We calculated the net spin moment per atom and degree of spin polarisation near the Fermi level of 9 crystals of three elements with revPBE. The runs were done in FLEUR. The table below collects the results. We used structures relaxed previously with PBEsol.

<table>
<tr><th>crystal</th><th>structure</th><th>net moment per atom (μB)</th><th>degree of spin polarisation (%)</th></tr>
<tr><td>Ce2BiO2</td><td>I4/mmm</td><td>0.22</td><td>89.19</td></tr>
<tr><td>FeCoB2</td><td>P2_1/m</td><td>0.26</td><td>67.91</td></tr>
<tr><td>ZrCrN2</td><td>P4/mmm</td><td>0.72</td><td>17.71</td></tr>
<tr><td>Mn2Ni5Pt</td><td>P4/mmm</td><td>1.19</td><td>10.59</td></tr>
<tr><td>K2MoCl6</td><td>Fm-3m</td><td>0.22</td><td>100.00</td></tr>
<tr><td>LaFeO3</td><td>R-3c</td><td>0.60</td><td>64.23</td></tr>
<tr><td>LiTiTe2</td><td>P-3m1</td><td>0.17</td><td>20.22</td></tr>
<tr><td>BaCoS2</td><td>P4/nmm</td><td>0.05</td><td>9.73</td></tr>
<tr><td>Co2NiCu3</td><td>P-3m1</td><td>0.56</td><td>70.52</td></tr>
</table>

The net spin moment per atom spans from 0.05 μB for BaCoS2 to 1.19 μB for Mn2Ni5Pt. We find no clear trend between the net spin moment per atom and the degree of spin polarisation near the Fermi level.